**Computed elastic constant C13, elastic constant C33 and longitudinal speed of sound for crystals that contain silicon**

Using LAMMPS, the elastic constant C13, elastic constant C33 and longitudinal speed of sound were calculated at the Tersoff level for 12 crystals that contain silicon, and the values are summarised in the following table.

\begin{tabular}{lrrr}
\hline
crystal & C13 (GPa) & C33 (GPa) & longitudinal speed of sound (km/s) \\
\hline
SiGe9 (I-4m2) & 47.2 & 138.7 & 5.529 \\
Si9Ge (I-4) & 71.9 & 142.3 & 7.885 \\
Si3Ge7 (R3m) & 36.3 & 172.6 & 5.914 \\
Si5Ge9 (R3m) & 37.3 & 174.3 & 6.044 \\
SiGe (P-6m2) & 40.4 & 175.9 & 6.384 \\
SiGe (P-3m1) & 40.5 & 175.9 & 6.407 \\
SiGe (wurtzite) & 39.9 & 179.2 & 6.425 \\
Si9Ge5 (R3m) & 43.4 & 180.2 & 6.827 \\
Si11Ge3 (R3m) & 46.7 & 183.0 & 7.335 \\
Si9Ge (R3m) & 49.3 & 187.1 & 7.883 \\
SiC (R3m) & 64.5 & 544.0 & 12.053 \\
SiC (P6\_3mc) & 64.5 & 544.1 & 12.059 \\
\hline
\end{tabular}

Values of the longitudinal speed of sound range from 5.529 km/s for SiGe9 to 12.059 km/s for SiC (P6_3mc). In general, the longitudinal speed of sound tends to be higher where the elastic constant C13 is higher. This tendency is not without exceptions. SiGe9 has a higher elastic constant C13 than SiGe (wurtzite) (47.2 GPa against 39.9 GPa), yet its longitudinal speed of sound is lower (5.529 km/s against 6.425 km/s).